**Change in volume per atom, maximum gap near the Fermi level and distance to the site's neighbours for a set of point defects in crystals that contain silicon**

Below are 12 point defects in crystals that contain silicon with their change in volume per atom, maximum gap near the Fermi level and distance to the site's neighbours. The values come from calculations with r2SCAN+D3(BJ), run in the unnamed code.

| crystal | crystal structure | defect | change in volume (%) | max. gap near the Fermi level (eV) | mean distance to neighbours (Å) |
|---|---|---|---|---|---|
| Si3N4 | P6_3/m | O-doped, cell of 42 atoms | 0.43 | 4.80 | 1.794 |
| Mg2SiGeN4 | P2_1 | Al-doped, cell of 32 atoms | 0.25 | 3.72 | 1.911 |
| SrSiO3 | cubic perovskite | H-doped, cell of 40 atoms | 1.58 | 2.56 | 1.951 |
| In2Si2O7 | Fd-3m | H-doped, cell of 44 atoms | -0.06 | 2.90 | 2.003 |
| Cd2SiGeO6 | R3 | Sb-doped, cell of 40 atoms | 4.49 | 2.27 | 2.004 |
| Si2SnC3 | Cm | Ga-doped, cell of 24 atoms | 1.35 | 1.30 | 2.042 |
| SiC | P6_3mc | Mg-doped, cell of 48 atoms | 1.43 | 0.81 | 2.094 |
| ZrSiO4 | I4_1/amd | V-doped, cell of 48 atoms | -1.55 | 1.41 | 2.110 |
| CdSiP2 | I-42d | Ge-doped, cell of 32 atoms | 0.69 | 1.57 | 2.317 |
| CdCu2SiS4 | Pmn2_1 | Zn-doped, cell of 32 atoms | -1.58 | 1.60 | 2.360 |
| ZnCu2SiS4 | Pmn2_1 | Cd-doped, cell of 32 atoms | 1.65 | 1.78 | 2.508 |
| RuSi | P2_13 | Tc-doped, cell of 32 atoms | 0.17 | 0.22 | 2.682 |

The maximum gap near the Fermi level and the distance to the site's neighbours tend to move in opposite directions. A larger maximum gap near the Fermi level mostly goes with a smaller distance to the site's neighbours. Compare Cd-doped ZnCu2SiS4 and Ga-doped Si2SnC3. Cd-doped ZnCu2SiS4 has a larger maximum gap near the Fermi level, 1.78 eV against 1.30 eV. Yet its distance to the site's neighbours is larger, 2.508 Å against 2.042 Å.

The trend likewise fails for Zn-doped CdCu2SiS4 and Mg-doped SiC. With 1.60 eV, Zn-doped CdCu2SiS4 has a larger maximum gap near the Fermi level than Mg-doped SiC at 0.81 eV. But Zn-doped CdCu2SiS4 has a larger distance to the site's neighbours: 2.360 Å against 2.094 Å. The maximum gap near the Fermi level is largest for O-doped Si3N4 (4.80 eV) and smallest for Tc-doped RuSi (0.22 eV).